# Crystals that contain selenium and their calculated effective electron mass, band gap and effective hole mass

The table below lists the effective electron mass, band gap and effective hole mass of 8 crystals that contain selenium, as calculated with GLLB-SC in GPAW 26.7.0. Before these calculations, the crystal structures had been relaxed with a different method, r2SCAN+rVV10. The mean atomic mass is not a calculated result. It follows directly from the chemical formula.

| crystal | electron mass (mₑ) | mean atomic mass (u) | band gap (eV) | hole mass (mₑ) |
|---|---|---|---|---|
| Ge3PbSe4 (Pm) | 0.472 | 92.62 | 1.3 | 0.504 |
| Ge3SnTeSe3 (Pm) | 0.465 | 87.64 | 1.0 | 0.443 |
| Ge2SeS (P2_1/c) | 0.299 | 64.07 | 1.7 | 1.074 |
| SnPbSeS (Amm2) | 0.228 | 109.24 | 1.3 | 0.188 |
| SnSe (Pnma) | 0.224 | 98.84 | 1.3 | 0.348 |
| Ga2SeS (P-6m2) | 0.212 | 62.62 | 2.1 | 0.432 |
| Ge2Sn2Te3Se (Pm) | 0.211 | 105.56 | 0.7 | 0.354 |
| Bi3SbTe5Se (Cm) | 0.144 | 146.57 | 0.7 | 0.167 |

As a broad tendency, the crystals with a higher mean atomic mass are the ones with a smaller effective hole mass, though not in every case. The comparison between Ge3PbSe4 and Ga2SeS departs from this pattern, since Ge3PbSe4 has the higher mean atomic mass, 92.62 u against 62.62 u, while its effective hole mass is larger, 0.504 mₑ against 0.432 mₑ. Among all entries, Ge2SeS shows the largest effective hole mass and Bi3SbTe5Se the smallest effective hole mass, with values of 1.074 mₑ and 0.167 mₑ respectively.